**Calculated minimum direct gaps for crystals that contain sodium**

For 10 crystals that contain sodium, the table gives minimum direct gaps. Everything in it was computed with HSEsol in VASP 6.6.1. The crystal structures were relaxed beforehand with a different method, r2SCAN. The mean atomic mass is taken from the formula, not from any of the calculations.

```
crystal    structure  mean atomic mass (u)  minimum direct gap (eV)
Na3Bi       P6_3/mmc                    69                    0.223
NaSr2SiI        P4mm                    71                    0.241
NaLiTe2     P6_3/mmc                    71                    0.777
NaLiSe2     P6_3/mmc                    47                    1.374
NaLiS2      P6_3/mmc                    24                    2.460
Na2NiO2         Immm                    27                    3.550
NaLiO2      P6_3/mmc                    15                    4.360
NaLaHf2O6       Amm2                    61                    5.436
NaN3            C2/m                    16                    5.762
NaF        rock salt                    21                    8.567
```

At the top end for minimum direct gap is NaF with 8.567 eV. At the bottom is Na3Bi with 0.223 eV. The mean atomic mass and the minimum direct gap tend to move in opposite directions here. Where the mean atomic mass is higher, the minimum direct gap is usually smaller. One exception is NaLaHf2O6 compared with NaLiS2: the mean atomic mass of NaLaHf2O6 is higher (61 u against 24 u), but its minimum direct gap is larger, at 5.436 eV against 2.460 eV. The series NaLiO2 4.360 eV, NaLiS2 2.460 eV, NaLiSe2 1.374 eV, NaLiTe2 0.777 eV swaps one element for the next one down its group, and each swap lowers the minimum direct gap.